## Point defects in crystals that contain nitrogen: distance to the site's neighbours and change in volume per atom

This table covers distance to the site's neighbours and change in volume per atom for 7 point defects in crystals that contain nitrogen. The numbers come from calculations. They were run in the unnamed code with r2SCAN.

```json
[
  {"crystal": "Ti2AlN", "crystal structure": "P6_3/mmc", "defect": "25% Pb", "mean distance to neighbours (Å)": 3.081, "change in volume (%)": 20.37},
  {"crystal": "TiN", "crystal structure": "rock salt", "defect": "12.5% Pd", "mean distance to neighbours (Å)": 2.260, "change in volume (%)": 3.16},
  {"crystal": "NbN", "crystal structure": "NiAs type", "defect": "Zn-doped, cell of 36 atoms", "mean distance to neighbours (Å)": 2.251, "change in volume (%)": -0.22},
  {"crystal": "Sc3InN4", "crystal structure": "C2/m", "defect": "Sn-doped, cell of 32 atoms", "mean distance to neighbours (Å)": 2.236, "change in volume (%)": -0.45},
  {"crystal": "Ba3ZnN2O", "crystal structure": "P4/mmm", "defect": "As-doped, cell of 28 atoms", "mean distance to neighbours (Å)": 2.180, "change in volume (%)": 4.97},
  {"crystal": "AlN", "crystal structure": "zinc blende", "defect": "Li-doped, cell of 54 atoms", "mean distance to neighbours (Å)": 2.054, "change in volume (%)": 0.65},
  {"crystal": "Ge3N4", "crystal structure": "P6_3/m", "defect": "12.5% O", "mean distance to neighbours (Å)": 1.898, "change in volume (%)": 3.22}
]
```

There is no clear trend between the change in volume per atom and the distance to the site's neighbours. High and low values are mixed. Among these crystals, Ti2AlN with 25% Pb has the largest distance to the site's neighbours. Ge3N4 with 12.5% O has the smallest one.